**Maximum atomic spin moment and formation energy of crystals that contain lanthanum**

For 8 crystals that contain lanthanum, the maximum atomic spin moment and formation energy shown below come from calculations with PBEsol, run in Quantum ESPRESSO 7.5. Of all the numbers in the table, only the mean atomic mass is fixed by the formula instead of calculated.

| crystal | structure | max. spin moment of an atom (μB) | formation energy (eV/atom) | mean atomic mass (u) |
|---|---|---|---|---|
| La2VAlO6 | P4/mmm | 1.11 | -3.1919 | 45.2 |
| La3TiAl2O9 | P4/mmm | 0.33 | -3.3562 | 44.2 |
| Ba2LaRuO6 | R-3 | 1.50 | -2.4631 | 61.1 |
| La2Ti3CoO10 | I-4m2 | 2.43 | -2.9832 | 40.0 |
| La4Mn3FeSi4 | I-42m | 1.71 | -0.5310 | 74.1 |
| Ba2La2MnO6 | I4/mmm | 3.01 | -2.6993 | 63.9 |
| LaMn2Ni3 | P6/mmm | 3.01 | -0.0954 | 70.8 |
| La3Fe4Ir4B6 | Fmm2 | 0.82 | -0.5234 | 86.7 |

Where the formation energy is higher, the mean atomic mass is mostly higher too. Ba2LaRuO6 and Ba2La2MnO6 go against this tendency. Ba2LaRuO6 has the higher formation energy (-2.4631 eV/atom against -2.6993 eV/atom), yet its mean atomic mass is lower than that of Ba2La2MnO6: 61.1 u compared with 63.9 u. LaMn2Ni3 tops the list for formation energy with -0.0954 eV/atom, while La3TiAl2O9 comes last with -3.3562 eV/atom. The 5 crystals that contain oxygen have a mean formation energy of -2.9387 eV/atom, the others one of -0.3833 eV/atom.